**Density, volume per atom and formation energy of crystals of space group P-6m2**

Using GPAW with PBEsol, we obtained the density, volume per atom and formation energy of 11 crystals of space group P-6m2, listed in the table below.

| crystal | density (g/cm³) | volume per atom (Å³) | formation energy (eV/atom) |
|---|---|---|---|
| TaNb2N3 | 10.656 | 10.62 | -1.318 |
| TaMo3N4 | 10.883 | 10.01 | -0.776 |
| Ti4ZnGeC2 | 5.550 | 13.22 | -0.745 |
| ScTiInC | 5.668 | 16.09 | -0.662 |
| HfCo6Si3Ge3 | 8.680 | 12.28 | -0.499 |
| BaAlSi | 3.941 | 27.03 | -0.409 |
| TaVCo6 | 10.953 | 11.10 | -0.219 |
| K2ZnPbAs2 | 4.508 | 30.73 | -0.168 |
| Ni3Cu | 9.328 | 10.66 | 0.037 |
| InAgBi2 | 9.585 | 27.75 | 0.075 |
| Co2AsI | 8.246 | 16.09 | 0.093 |

As the density grows, the volume per atom tends to fall, though not in every case. An exception appears between InAgBi2 (density 9.585 g/cm³, volume per atom 27.75 Å³) and Ti4ZnGeC2 (density 5.550 g/cm³, volume per atom 13.22 Å³). The density is higher for InAgBi2, but its volume per atom is larger. The atoms of InAgBi2 take up more room than those of Ti4ZnGeC2, yet InAgBi2 has the higher density. This follows from its higher mean atomic mass, 160.2 u compared with 44.2 u. The mean volume per atom is 10.58 Å³ for the 3 crystals that contain tantalum and 19.23 Å³ for the remaining ones. K2ZnPbAs2 reaches the largest volume per atom in the table (30.73 Å³), while TaMo3N4 has the smallest (10.01 Å³). Some of these crystals exist only on paper, and calculations like these cannot show which of them can be made.